**Calculation of minimum optical phonon frequency and formation energy for crystals of four elements**

This table contains 8 crystals of four elements. Their minimum optical phonon frequency and formation energy were computed in VASP with PBEsol.

```
crystal     structure  min. optical phonon at Γ (cm⁻¹)  formation energy (eV/atom)
NbInGe2O6      P4/mmm                             −298                      −1.444
BeCd3TeSe3       P3m1                               28                      −0.496
Zr4Al2CN        P-3m1                               73                      −0.969
YSc2In2N5        R-3m                               80                      −1.120
MgZnGe2O6        C2/c                               92                      −1.947
CaMgGe2O6         R-3                              152                      −2.321
MgScHC         P4/mmm                              179                      −0.357
ScAl2GaN4       P-42m                              207                      −1.260
```

The formation energy does not follow the minimum optical phonon frequency in any clear way here. A mean formation energy of −1.904 eV/atom is found for the 3 crystals that contain germanium, compared with −0.840 eV/atom for the rest. The highest formation energy in the table is found for MgScHC (−0.357 eV/atom), the lowest for CaMgGe2O6 (−2.321 eV/atom). A negative entry in the phonon frequency table is to be read as an imaginary frequency, and its presence shows that the structure is unstable in this form. It is not shown by calculations of this kind whether all of these crystals can be made, and some of them exist only on paper.